### Table of effective hole mass, effective electron mass and mean nearest-neighbour distance for single layers that contain sulfur

The table lists 7 single layers that contain sulfur. For each, it gives the effective hole mass, effective electron mass and mean nearest-neighbour distance. All values were calculated with PBEsol in GPAW.

```
crystal	hole mass (mₑ)	electron mass (mₑ)	mean nearest-neighbour distance (Å)
Hf2Se3S	0.173	0.31	2.606
HfSn3S8	0.341	0.33	2.558
ZrSn3S8	0.349	0.35	2.555
Ge3Sn3Se8S4	0.353	0.37	2.512
TiSn3S8	0.299	0.42	2.508
W3TeS5	0.466	0.59	2.430
Mo4TeSeS6	0.652	0.70	2.425
```

Mo4TeSeS6 has the largest effective electron mass in the table, at 0.70 mₑ. Hf2Se3S has the smallest, at 0.31 mₑ. Ranked by mean nearest-neighbour distance, the crystals stand in exactly the opposite order to their ranking by effective electron mass. 4 of the crystals contain tin. Their mean effective electron mass is 0.37 mₑ. For the others it is 0.53 mₑ.